Mean nearest-neighbour distance and density of crystals that contain nitrogen

For 15 crystals that contain nitrogen, mean nearest-neighbour distance and density were computed. The method was r2SCAN+D3(BJ), and the program was VASP. The table shows the results. The mean atomic mass comes from the formula, not from the calculations.

| crystal | structure | mean nearest-neighbour distance (Å) | density (g/cm³) | mean atomic mass (u) |
|---|---|---|---|---|
| InN | rock salt | 2.32 | 8.5 | 64 |
| In2AsN | P-4m2 | 2.32 | 6.3 | 80 |
| ZnSnN2 | R3m | 2.04 | 6.5 | 53 |
| Ga2PN | P3m1 | 2.11 | 5.3 | 46 |
| SiC2N4 | Pn-3m | 1.27 | 1.2 | 15 |
| MoN | rock salt | 2.16 | 9.1 | 55 |
| AlB4Sb2N3 | Cm | 1.64 | 3.9 | 36 |
| Al3B5N8 | P-6m2 | 1.60 | 2.2 | 15 |
| MgSiN2 | Pna2_1 | 1.82 | 3.2 | 20 |
| InBAsN | P-6m2 | 2.00 | 4.8 | 54 |
| B6SbN7 | Fmm2 | 1.48 | 3.3 | 20 |
| B2PN | Cm | 1.61 | 2.9 | 17 |
| LiC2N3 | Cmcm | 1.36 | 1.9 | 12 |
| ScAl2B3N6 | P-6m2 | 1.71 | 2.4 | 18 |
| InB7N8 | P-6m2 | 1.58 | 2.9 | 19 |

MoN has the highest density in the table, 9.1 g/cm³. The lowest density belongs to SiC2N4, with 1.2 g/cm³. Where the mean atomic mass is higher, the density is mostly higher too.

Compare In2AsN and MoN. For In2AsN, the mean atomic mass is 80 u, for MoN it is 55 u. So the mean atomic mass of In2AsN is higher. But the density of In2AsN, 6.3 g/cm³, is lower than that of MoN, 9.1 g/cm³. The atoms of In2AsN are heavier than those of MoN. Yet In2AsN is less dense. The reason is volume. The volume per atom is 21.090 Å³ for In2AsN and 10.040 Å³ for MoN. Density equals mean atomic mass divided by volume per atom. MoN and InBAsN have nearly the same mean atomic mass, 55 u and 54 u. Their density differs clearly: 9.1 g/cm³ against 4.8 g/cm³.